Minimum direct gap and effective hole mass of selected crystals that contain selenium

Below are 6 crystals that contain selenium with their minimum direct gap and effective hole mass. The values come from vdW-DF-cx calculations in VASP 6.6.1. The geometries used here come from relaxations with PBE+D3(BJ).

```
crystal	minimum direct gap (eV)	hole mass (mₑ)
W4Se3S5 (P3m1)	0.97	0.813
ZrTiSeS5 (Pm)	0.62	0.616
W2MoSe3S3 (Cm)	1.51	0.763
ZrSnSe2S2 (P-3m1)	0.79	0.531
Mo3SeS5 (Cm)	0.97	0.723
WSe2 (P6_3/mmc)	1.56	0.836
```

The largest minimum direct gap belongs to WSe2 (1.56 eV) and the smallest to ZrTiSeS5 (0.62 eV). Crystals with a larger effective hole mass mostly have a larger minimum direct gap as well. Compare W4Se3S5 with W2MoSe3S3: the effective hole mass is 0.813 mₑ and 0.763 mₑ respectively, so W4Se3S5 has the larger effective hole mass, yet its minimum direct gap is smaller (0.97 eV against 1.51 eV).